**Films with (010) faces: mean nearest-neighbour distance and surface energy**

Below are 13 films with (010) faces. We calculated their mean nearest-neighbour distance and surface energy with SevenNet-l3i5, using SevenNet.

```
crystal,crystal structure,film,mean nearest-neighbour distance (Å),surface energy (J/m²)
PtRu2(010),Immm,7.6 Å,2.6592,2.648
CoIrSi2(010),Pmc2_1,12.4 Å,2.2969,2.254
Y2ScInN4(010),C2/m,5.0 Å,2.2411,2.066
NiPdSi2(010),Pmc2_1,11.7 Å,2.3347,1.826
WMoSi4(010),P2_1/m,9.0 Å,2.5261,1.573
TiNiGe(010),Pnma,3.8 Å,2.3931,1.534
Na2HfZnO4(010),C2/m,4.7 Å,2.0565,1.491
Ga2O3(010),Pbcn,7.5 Å,1.9206,1.342
Rh2Sn(010),Pnma,4.2 Å,2.6571,1.290
Au3Pt(010),C2/m,4.3 Å,2.7125,1.213
Hf4CN(010),Cmmm,7.6 Å,2.2183,1.160
LaYSc2O6(010),Cm,3.5 Å,2.0305,0.941
Ga2In2SbAs3(010),Cm,6.3 Å,2.5576,0.394
```

Ga2In2SbAs3(010) has the lowest surface energy of all entries. PtRu2(010) has the highest surface energy. We find no clear link between surface energy and mean nearest-neighbour distance in this data.